The following band gap and ionisation energy of 8 films with (010) faces come from calculations I ran in SIESTA with PBEsol. All structures used here had first been relaxed with LDA.

```
crystal	crystal structure	film	band gap (eV)	ionisation energy (eV)
Pb2SeS(010)	C2/m	8.4 Å	1.09	4.51
Sc2GeTe3Se(010)	Imm2	5.7 Å	0.32	4.43
Ge5Te4S(010)	Cm	8.1 Å	0.60	4.63
Si2GeN4(010)	P2_1/m	5.9 Å	1.60	6.06
LaYSc2O6(010)	Cm	3.4 Å	3.08	4.94
YTaO4(010)	P2/c	16.1 Å	4.17	7.44
MgZn2S3(010)	Cc	11.5 Å	2.97	5.92
AlGa4As5(010)	Cm	8.0 Å	1.02	5.03
```

On the whole, the band gap rises with the ionisation energy, though not for every pair. Si2GeN4(010) goes against this. Its ionisation energy is higher than that of LaYSc2O6(010) (6.06 eV against 4.94 eV), yet its band gap is smaller (1.60 eV against 3.08 eV).

At the top end of ionisation energy is YTaO4(010) with 7.44 eV. At the bottom end is Sc2GeTe3Se(010) with 4.43 eV. With ionisation energy values of 4.94 eV and 5.03 eV, LaYSc2O6(010) and AlGa4As5(010) are almost equal in this respect, yet their band gap differs clearly: 3.08 eV against 1.02 eV.